This page collects mean nearest-neighbour distance and minimum optical phonon frequency for 18 crystals that contain nickel. All values come from HSE06 calculations in the unnamed code.

```
crystal,structure,mean nearest-neighbour distance (Å),min. optical phonon at Γ (cm⁻¹)
NiPdO2,R-3m,1.94,-295.74
NiAuO2,R-3m,1.99,-619.61
NiGe,Pnma,2.32,107.90
Al3Ni2,P-3m1,2.42,207.21
NbAl5Ni2,I4/mmm,2.48,149.50
Al4Ni3Ag,P4/mmm,2.50,102.71
Ni4Mo,I4/m,2.50,182.78
AlNi4Ge3,Im-3m,2.51,60.94
Ni5Sn,R32,2.52,97.02
Al2NiCu,Heusler,2.52,138.76
Ni3Sn4,C2/m,2.57,98.63
Ta2Al3Ni,P6_3/mmc,2.57,115.99
NiW,Pmma,2.58,40.41
Ti5Ni3,P4/mmm,2.60,69.00
NiAuSn,I4/mmm,2.68,60.89
In4NiPd,P4/mmm,2.69,79.79
InNiSn,I4/mmm,2.70,65.37
NiAuSn4,P4/mmm,2.76,48.91
```

We find no clear link between mean nearest-neighbour distance and minimum optical phonon frequency in these data. The mean nearest-neighbour distance ranges from 1.94 Å for NiPdO2 to 2.76 Å for NiAuSn4.

The table reports imaginary phonon frequencies with a minus sign, so a negative entry tells us that this form of the structure is not stable.